The table lists elastic constant C11 and minimum optical phonon frequency for 10 crystals of space group I-4. All values were calculated with PET-OMAD-S in UPET 0.3.1.

```
crystal     C11 (GPa)  min. optical phonon at Γ (cm⁻¹)
AlCdSbS4         42.9                            47.56
VBi2PO8         200.3                            74.66
CdSO4            35.4                            74.36
Ca2SiSnP4       127.2                            52.44
ZnAl2Se4         61.1                            79.46
Li3TlH8N4        32.1                            16.49
HfHg2Se4         34.9                            28.88
GaCu2BS4        138.1                            84.78
LiIn2AgSe4       51.5                            43.29
AlHgBiTe4        41.0                            28.84
```

The minimum optical phonon frequency ranges from 16.49 cm⁻¹ for Li3TlH8N4 to 84.78 cm⁻¹ for GaCu2BS4. A tendency is seen: as the minimum optical phonon frequency rises, the elastic constant C11 mostly rises with it. Against this trend, the elastic constant C11 of CdSO4 (35.4 GPa) is lower than that of LiIn2AgSe4 (51.5 GPa), even though the minimum optical phonon frequency of CdSO4 (74.36 cm⁻¹) is higher than that of LiIn2AgSe4 (43.29 cm⁻¹). Averaged over the 3 crystals that contain sulfur, the minimum optical phonon frequency is 68.90 cm⁻¹. Over the remaining crystals it is 46.29 cm⁻¹. For VBi2PO8 and CdSO4, the minimum optical phonon frequency is nearly identical (74.66 cm⁻¹, 74.36 cm⁻¹), while the elastic constant C11 is clearly different (200.3 GPa, 35.4 GPa).